Crystals of space group C2/m that contain tellurium: volume per atom, effective hole mass, density and formation energy

This table holds calculated values for 8 crystals of space group C2/m that contain tellurium. It gives their volume per atom, effective hole mass, density and formation energy. PBE in VASP was used.

```json
[
  {"crystal": "Pb6Te5O", "volume per atom (Å³)": 33.1, "hole mass (mₑ)": 0.2, "density (g/cm³)": 7.92, "formation energy (eV/atom)": -0.4354},
  {"crystal": "TlBiTeSe", "volume per atom (Å³)": 33.3, "hole mass (mₑ)": 0.2, "density (g/cm³)": 7.73, "formation energy (eV/atom)": -0.3738},
  {"crystal": "Pb12TeSeS10", "volume per atom (Å³)": 28.0, "hole mass (mₑ)": 0.1, "density (g/cm³)": 7.45, "formation energy (eV/atom)": -0.5222},
  {"crystal": "Sn3Pb4Te7", "volume per atom (Å³)": 34.3, "hole mass (mₑ)": 0.1, "density (g/cm³)": 7.18, "formation energy (eV/atom)": -0.3572},
  {"crystal": "Sb4Te3S3", "volume per atom (Å³)": 30.9, "hole mass (mₑ)": 0.4, "density (g/cm³)": 5.19, "formation energy (eV/atom)": -0.1472},
  {"crystal": "RbKLa2Te4", "volume per atom (Å³)": 40.8, "hole mass (mₑ)": 0.5, "density (g/cm³)": 4.65, "formation energy (eV/atom)": -1.4948},
  {"crystal": "CsRbCa2Y2Te6", "volume per atom (Å³)": 41.5, "hole mass (mₑ)": 0.9, "density (g/cm³)": 4.15, "formation energy (eV/atom)": -1.3283},
  {"crystal": "Ca4TeCI2", "volume per atom (Å³)": 30.1, "hole mass (mₑ)": 1.9, "density (g/cm³)": 3.82, "formation energy (eV/atom)": -1.0445}
]
```

The effective hole mass and the density tend to move in opposite directions. A larger effective hole mass mostly goes with a lower density. The tendency does not hold for Pb6Te5O and Pb12TeSeS10. The effective hole mass of Pb6Te5O is larger (0.2 mₑ, against 0.1 mₑ for Pb12TeSeS10). Its density is higher (7.92 g/cm³, against 7.45 g/cm³). Split the table into the 3 crystals that contain lead and the rest. The mean density is 7.52 g/cm³ for the first group and 5.11 g/cm³ for the second.